# Computed mean nearest-neighbour distance and density for crystals of space group P6_3/mmc that contain nitrogen

We computed the mean nearest-neighbour distance and density of 17 crystals of space group P6_3/mmc that contain nitrogen at the PET-OMAD-S level in UPET, and the table gathers the values. Unlike the calculated values, the mean atomic mass comes from the formula rather than from the calculations.

| crystal | mean nearest-neighbour distance (Å) | density (g/cm³) | mean atomic mass (u) |
|---|---|---|---|
| GaN | 1.92 | 6.23 | 41.9 |
| VN | 2.04 | 6.44 | 32.5 |
| Li3N | 2.04 | 1.72 | 8.7 |
| ZnWN2 | 2.13 | 11.75 | 69.3 |
| ScN | 2.13 | 3.73 | 29.5 |
| TiMoN2 | 2.14 | 7.43 | 43.0 |
| ZrN | 2.16 | 6.33 | 52.6 |
| WN | 2.16 | 16.37 | 98.9 |
| NbN | 2.20 | 8.36 | 53.5 |
| TaN | 2.21 | 15.22 | 97.5 |
| Hf2SN2 | 2.23 | 9.97 | 83.4 |
| Sn2SN2 | 2.26 | 6.64 | 59.5 |
| YN | 2.30 | 5.10 | 51.5 |
| Zr4AlN3 | 2.35 | 6.47 | 54.2 |
| Zr2AlN | 2.43 | 5.77 | 55.9 |
| Ba3SbN | 2.88 | 5.64 | 109.6 |
| Ba3BiN | 2.90 | 6.31 | 127.0 |

As a rule, though not a strict one, the mean nearest-neighbour distance increases along with the mean atomic mass. One exception is given by ZnWN2 and YN: the mean atomic mass is higher for ZnWN2 (69.3 u) than for YN (51.5 u), while the mean nearest-neighbour distance is smaller for ZnWN2 (2.13 Å) than for YN (2.30 Å). Down the group, the mean nearest-neighbour distance increases without interruption: VN 2.04 Å, NbN 2.20 Å, TaN 2.21 Å.